The table below lists the mean nearest-neighbour distance and surface energy of 11 films with (11-20) faces that contain phosphorus, all calculated with MACE-MPA-0 in MACE.

| crystal | crystal structure | film | mean nearest-neighbour distance (Å) | surface energy (J/m²) |
|---|---|---|---|---|
| K4ZnP2(11-20) | R-3m | 5.7 Å | 2.746 | 0.226 |
| Mg2PCl(11-20) | P-6m2 | 11.2 Å | 2.538 | 0.259 |
| Ga2BiP(11-20) | R3m | 4.2 Å | 2.452 | 0.324 |
| AlBP2(11-20) | R3m | 8.8 Å | 2.044 | 0.385 |
| In5Sb2AsP2(11-20) | R3m | 8.7 Å | 2.638 | 0.386 |
| Ga2PN(11-20) | P3m1 | 7.1 Å | 2.015 | 0.403 |
| AlGaPN(11-20) | R3m | 3.5 Å | 1.940 | 0.565 |
| Al4SbAs2P(11-20) | R3m | 10.2 Å | 2.434 | 0.584 |
| AlIn2P2N(11-20) | P3m1 | 5.8 Å | 2.242 | 0.691 |
| Sr2Au2AsP(11-20) | P-6m2 | 4.4 Å | 2.656 | 0.727 |
| TaNbP2(11-20) | P-6m2 | 5.0 Å | 2.515 | 1.951 |

The highest surface energy in the table belongs to TaNbP2(11-20) (1.951 J/m²). The lowest surface energy belongs to K4ZnP2(11-20) (0.226 J/m²). Knowing the surface energy of a crystal in this set tells you little about its mean nearest-neighbour distance. The surface energy of AlBP2(11-20) is 0.385 J/m², almost the same as the 0.386 J/m² of In5Sb2AsP2(11-20). Their mean nearest-neighbour distance values are clearly apart, though, at 2.044 Å and 2.638 Å.